For 8 crystals that contain selenium, the table reports the effective hole mass and volume per atom, computed at the MS0 level in VASP 6.6.1. The mean atomic mass is not a calculated result. It follows directly from the chemical formula.

| crystal | hole mass (mₑ) | volume per atom (Å³) | mean atomic mass (u) |
|---|---|---|---|
| Hf3TiSe8 (P1) | 0.341 | 22.77 | 101.3 |
| WMoSe6 (P4/n) | 1.874 | 30.59 | 94.2 |
| HfTiSe4 (P2_1) | 0.342 | 22.23 | 90.4 |
| HfTi3Se8 (P1) | 0.361 | 21.66 | 79.5 |
| GeSnSeS (R3m) | 0.291 | 23.89 | 75.6 |
| NaBeAgSnSe4 (I-4) | 1.112 | 25.27 | 71.8 |
| Sc2AgAsSe2 (I-4m2) | 0.930 | 28.10 | 71.8 |
| Al2AgAsSe2 (I-4m2) | 0.421 | 24.14 | 65.8 |

As a tendency, the volume per atom is larger for crystals whose effective hole mass is larger. HfTi3Se8 and GeSnSeS run against the tendency: with an effective hole mass of 0.361 mₑ against 0.291 mₑ, HfTi3Se8 has the larger effective hole mass, whereas its volume per atom, 21.66 Å³ against 23.89 Å³, is smaller. Values of the effective hole mass lie between 0.291 mₑ, for GeSnSeS, and 1.874 mₑ, for WMoSe6. The mean effective hole mass is 0.348 mₑ for the 3 crystals that contain titanium and 0.926 mₑ for the rest of the table.

The data set includes crystals that exist only on paper. Whether each of them can be made is not something these calculations reveal.